We calculate the lattice parameter a, formation energy, density of states near the Fermi level and band gap of 9 crystals of space group R-3m that contain tellurium with r2SCAN+rVV10, using VASP 6.6.1, and collect the results in the table below.

```
crystal   a (Å)  formation energy (eV/atom)  DOS within 0.2 eV of the Fermi level (states/eV per atom)  band gap (eV)
Nb4Te3    3.434                      0.0693                                                      0.925          0.000
Ti3Te4    3.717                     -0.5359                                                      0.807          0.000
Sc2GeTe4  3.922                     -0.3625                                                      0.742          0.000
Pt3Te4    4.001                     -0.4183                                                      0.306          0.000
Cd2TeSe   4.132                     -0.4964                                                      0.244          0.000
Y4Te3     4.175                     -1.3077                                                      0.590          0.000
Sn3Te4    4.201                     -0.2176                                                      0.195          0.000
In2GeTe4  4.245                     -0.2707                                                      0.188          0.000
In4Te3    4.331                     -0.3447                                                      0.455          0.000
```

You can see a tendency for the density of states near the Fermi level to be lower where the lattice parameter a is larger. Y4Te3 does not fit this tendency: its lattice parameter a is larger than that of Pt3Te4 (4.175 Å against 4.001 Å), yet its density of states near the Fermi level is higher, 0.590 states/eV per atom against 0.306 states/eV per atom. In4Te3 and Cd2TeSe also break the trend: In4Te3 has the larger lattice parameter a (4.331 Å against 4.132 Å), yet its density of states near the Fermi level is higher (0.455 states/eV per atom against 0.244 states/eV per atom).